The table lists the minimum direct gap and ionisation energy of 7 sheets that contain cadmium. The values were calculated with LDA in SIESTA.

| crystal | form | minimum direct gap (eV) | ionisation energy (eV) |
|---|---|---|---|
| Zn3CdCl8 | 2 layers | 4.370 | 7.919 |
| CdCl2 | turned 180°, Cl over Cl | 3.971 | 7.909 |
| Zn3CdBr8 | single layer | 3.577 | 6.902 |
| CdF2 | turned 180°, F over F | 3.508 | 8.993 |
| CdI2 | parallel, I over a deeper I | 2.525 | 6.303 |
| CdPb5O6 | single layer | 2.453 | 4.522 |
| CdH2O2 | single layer | 2.366 | 4.418 |

- Among these crystals, the minimum direct gap is largest for Zn3CdCl8 and smallest for CdH2O2. The values are 4.370 eV and 2.366 eV.
- Crystals with a higher ionisation energy mostly have a larger minimum direct gap as well.
- The tendency does not hold for CdF2 and CdCl2. The ionisation energy of CdF2 is higher: 8.993 eV against 7.909 eV. But its minimum direct gap is smaller: 3.508 eV against 3.971 eV.